The table below lists the bulk modulus and volume per atom of 9 crystals of space group Pmm2, all calculated with MEAM in LAMMPS 22 Jul 2025.

| crystal | bulk modulus (GPa) | volume per atom (Å³) |
|---|---|---|
| Co7Ni | 201.82 | 11.0 |
| FeCoNi6 | 184.91 | 11.1 |
| MnCoNi6 | 187.02 | 11.2 |
| MnCo3 | 188.06 | 11.2 |
| MnFe2Co4Ni5 | 195.56 | 11.2 |
| MnFeCo6 | 197.33 | 11.2 |
| MnFeNi6 | 178.42 | 11.3 |
| Fe3Ni5 | 177.93 | 11.4 |
| CoCu | 168.06 | 11.6 |

At one end of the range of bulk moduli stands Co7Ni, with 201.82 GPa. At the other end is CoCu, with 168.06 GPa. The bulk modulus and the volume per atom broadly move in opposite directions: the crystals with a higher bulk modulus are, for the most part, those with a smaller volume per atom. Compare MnFe2Co4Ni5 with FeCoNi6. The bulk modulus of MnFe2Co4Ni5 is higher (195.56 GPa against 184.91 GPa), while its volume per atom is larger (11.2 Å³ against 11.1 Å³).